**Notes on crystals that contain aluminium: shear modulus and volume per atom**

Below are 16 crystals that contain aluminium. For each, the shear modulus and volume per atom were calculated with PET-OMat-S, using UPET.

| crystal | shear modulus (GPa) | volume per atom (Å³) |
|---|---|---|
| AlIn3Sb3As (Pm) | 21.50 | 32.959 |
| AlIn4As5 (Cm) | 27.77 | 28.361 |
| Al4GaAs5 (Imm2) | 39.80 | 23.599 |
| ZnAl4As4Se (R3m) | 37.62 | 23.584 |
| AlGa3SbP3 (Pmm2) | 40.56 | 22.851 |
| LaAlAu3Si (P2/m) | 38.23 | 19.862 |
| V3Al3Bi2Sb (C2) | 64.09 | 18.057 |
| Al7Pd3 (Im-3m) | 41.29 | 16.922 |
| Al9CuAg2 (P4/mmm) | 7.03 | 16.282 |
| Y3AlIn2N6 (P31m) | 45.03 | 16.142 |
| Ta2NbAl9 (C2/m) | 90.40 | 16.013 |
| TiAl5Cu (P4/mmm) | 43.10 | 15.996 |
| AlGaPN (Pmn2_1) | 60.51 | 15.651 |
| Al5NiCu4 (C2/m) | 64.45 | 13.707 |
| AlCo (CsCl type) | 101.82 | 11.589 |
| Sc2AlIn2N5 (R3m) | 112.08 | 11.517 |

An inverse trend is visible. Crystals with a higher shear modulus mostly show a smaller volume per atom. Al4GaAs5 is an exception. Its shear modulus is higher than that of Al9CuAg2 (39.80 GPa against 7.03 GPa). Yet its volume per atom, 23.599 Å³, is larger than that of Al9CuAg2, 16.282 Å³. At the top of the range lies Sc2AlIn2N5, with a shear modulus of 112.08 GPa. At the bottom lies Al9CuAg2, with 7.03 GPa. Of the crystals listed, 4 contain arsenic. Their mean shear modulus is 31.67 GPa. The mean for the remainder is 59.05 GPa.